Computed mean nearest-neighbour distance, entropy at 298 K, Debye temperature and basal-plane lattice thermal conductivity at 300 K of crystals that contain magnesium

For 13 crystals that contain magnesium, mean nearest-neighbour distance, entropy at 298 K, Debye temperature and basal-plane lattice thermal conductivity at 300 K were calculated with PBEsol in VASP 6.6.1. The table sums up what came out.

```
crystal   structure  mean nearest-neighbour distance (Å)  entropy at 298 K (J/(K·mol of atoms))  elastic Debye temperature (K)  basal-plane lattice thermal conductivity at 300 K (W/(m K))
Mg3Sb2        P-3m1                               2.8771                                     37                            243                                                            2
Mg2PI          R-3m                               2.7302                                     34                            311                                                            2
MgHgSe2        P3m1                               2.6014                                     42                            172                                                            2
NaMgSb       P4/nmm                               2.9796                                     38                            239                                                            3
CaMg2Bi2      P-3m1                               2.9864                                     40                            219                                                            4
MgCd2Te3      I-4m2                               2.7990                                     45                            165                                                            5
MgZn2O3       P-3m1                               2.1185                                     21                            580                                                            8
MgCd2S3        P3m1                               2.4841                                     33                            245                                                           11
MgZn2Te3      I-4m2                               2.6620                                     40                            206                                                           13
MgZnSe2       P-4m2                               2.4832                                     35                            249                                                           13
CaMg2N2       P-3m1                               2.2091                                     18                            714                                                           14
MgGeO3          R-3                               1.9022                                     14                            697                                                           17
MgF2         rutile                               1.9837                                     19                            606                                                           17
```

In most cases a higher basal-plane lattice thermal conductivity at 300 K goes along with a smaller mean nearest-neighbour distance. CaMg2Bi2 goes against this: its basal-plane lattice thermal conductivity at 300 K is higher than that of Mg2PI (4 W/(m K) against 2 W/(m K)), yet its mean nearest-neighbour distance is larger (2.9864 Å against 2.7302 Å).